# Calculated mean nearest-neighbour distance, density and lattice parameter b for crystals of space group I2_12_12_1

This page collects the calculated mean nearest-neighbour distance, density and lattice parameter b of 7 crystals of space group I2_12_12_1, obtained with PBEsol in Quantum ESPRESSO.

\begin{tabular}{lrrr}
\hline
crystal & mean nearest-neighbour distance (Å) & density (g/cm³) & b (Å) \\
\hline
MgSiSbAs & 2.4943 & 3.92 & 6.232 \\
SiGe & 2.3792 & 3.93 & 5.543 \\
LaTiSe2N & 2.3736 & 6.15 & 6.377 \\
LaZrNO2 & 2.1764 & 6.60 & 5.854 \\
ZnGeSeC & 2.0968 & 5.74 & 5.096 \\
LaTiNO2 & 2.0670 & 6.40 & 5.605 \\
LaGeNO2 & 2.0400 & 7.41 & 5.513 \\
\hline
\end{tabular}

The highest density belongs to LaGeNO2 at 7.41 g/cm³, the lowest density to MgSiSbAs at 3.92 g/cm³. Density and mean nearest-neighbour distance mostly run opposite: a higher density usually comes with a smaller mean nearest-neighbour distance. LaTiSe2N goes against this: its density is higher than that of ZnGeSeC (6.15 g/cm³ against 5.74 g/cm³), yet its mean nearest-neighbour distance is larger (2.3736 Å against 2.0968 Å). Mean density: 6.64 g/cm³ for the 4 crystals that contain lanthanum, 4.53 g/cm³ for the others.

Some of these crystals exist only on paper, and calculations like these cannot tell whether all of them can be made.